### The elastic constant C12 and maximum zone-centre phonon frequency without LO shift of crystals of space group P4/mmm

In this section we look at 8 crystals of space group P4/mmm, whose elastic constant C12 and maximum zone-centre phonon frequency without LO shift were calculated with r2SCAN in the unnamed plane-wave code and are given in the table below. We should add that the mean atomic mass does not come from the calculations, since it is fixed by the chemical formula alone.

| crystal | C12 (GPa) | max. phonon at Γ, no LO shift (cm⁻¹) | mean atomic mass (u) |
|---|---|---|---|
| TaNbW2 | 224 | 240.2 | 160.4 |
| NiIr3 | 171 | 252.3 | 158.8 |
| Hf2TaNbC4 | 169 | 657.5 | 84.9 |
| HfTi3C4 | 133 | 704.7 | 46.3 |
| WMoSi2Ge2 | 111 | 427.9 | 80.2 |
| Ba2TiPbO6 | 88 | 689.1 | 62.6 |
| Ba2ZrSnO6 | 87 | 711.0 | 58.1 |
| Sc2InN3 | 78 | 638.3 | 41.1 |

On the whole, crystals with a higher mean atomic mass also tend to have a higher elastic constant C12, although the trend is not without exceptions. Looking closely, Ba2TiPbO6 and HfTi3C4 do not fit the pattern. The mean atomic mass is 62.6 u for Ba2TiPbO6 and 46.3 u for HfTi3C4, while the elastic constant C12 is 88 GPa for Ba2TiPbO6 and 133 GPa for HfTi3C4, so the elastic constant C12 of Ba2TiPbO6 is lower. The elastic constant C12 is highest for TaNbW2, where it reaches 224 GPa, and lowest for Sc2InN3, where it comes to 78 GPa.